Degree of spin polarisation near the Fermi level and mean nearest-neighbour distance: values for crystals that contain manganese

Listed here are 14 crystals that contain manganese with their degree of spin polarisation near the Fermi level and mean nearest-neighbour distance. The values were calculated with LDA, using GPAW 26.7.0.

| crystal | degree of spin polarisation (%) | mean nearest-neighbour distance (Å) |
|---|---|---|
| MnAlFe2 (Heusler) | 83 | 2.4010 |
| MnGaSn (P4/nmm) | 64 | 2.5746 |
| MnAu2Sn (Heusler) | 31 | 2.8277 |
| MnCoNi2 (C2/m) | 20 | 2.3925 |
| MnCr3Si4 (R3) | 4 | 2.2651 |
| TiMnPb2O6 (P4/mmm) | 87 | 2.0480 |
| Mn2Co4GeSb (R-3m) | 17 | 2.4148 |
| MnPdGe (P-62m) | 34 | 2.5144 |
| MnBi (NiAs type) | 23 | 2.7529 |
| BaMn2P2 (P-3m1) | 9 | 2.3962 |
| MnAlPd2 (Heusler) | 23 | 2.6122 |
| MnNiP (P-62m) | 43 | 2.2113 |
| MnAlAu2 (Heusler) | 19 | 2.7036 |
| MnInPd2 (Heusler) | 25 | 2.6985 |

Across the table, the mean nearest-neighbour distance does not follow the degree of spin polarisation near the Fermi level in any evident way. No crystal in the table exceeds the degree of spin polarisation near the Fermi level of TiMnPb2O6, which is 87 %, and none falls below that of MnCr3Si4, which is 4 %.